# The formation energy and density of crystals that contain germanium

In the following table you will find 8 crystals that contain germanium together with their formation energy and density. All of these numbers were calculated with PBEsol in Quantum ESPRESSO.

| crystal | structure | formation energy (eV/atom) | density (g/cm³) |
|---|---|---|---|
| Mg2TiGeO6 | R3 | -2.611 | 4.4 |
| Li2TiGeO5 | P4/nmm | -2.407 | 3.7 |
| RbGeCl3 | P2_1/m | -1.365 | 2.9 |
| Ni2SiGe | Pmm2 | -0.386 | 7.5 |
| GeSn3Te3Se | R3m | -0.258 | 6.3 |
| CoNi2AuGe4 | Pm | -0.223 | 9.8 |
| Ge2SnN4 | I-42d | -0.016 | 6.1 |
| ReGe | P2_13 | 0.083 | 14.8 |

The highest formation energy in the table belongs to ReGe, at 0.083 eV/atom, and the lowest to Mg2TiGeO6, at -2.611 eV/atom. On the whole, the formation energy is higher where the density is higher, though not in every case. Mg2TiGeO6 and RbGeCl3 go against this: with 4.4 g/cm³ against 2.9 g/cm³, Mg2TiGeO6 has the higher density, while its formation energy (-2.611 eV/atom) is lower than that of RbGeCl3 (-1.365 eV/atom).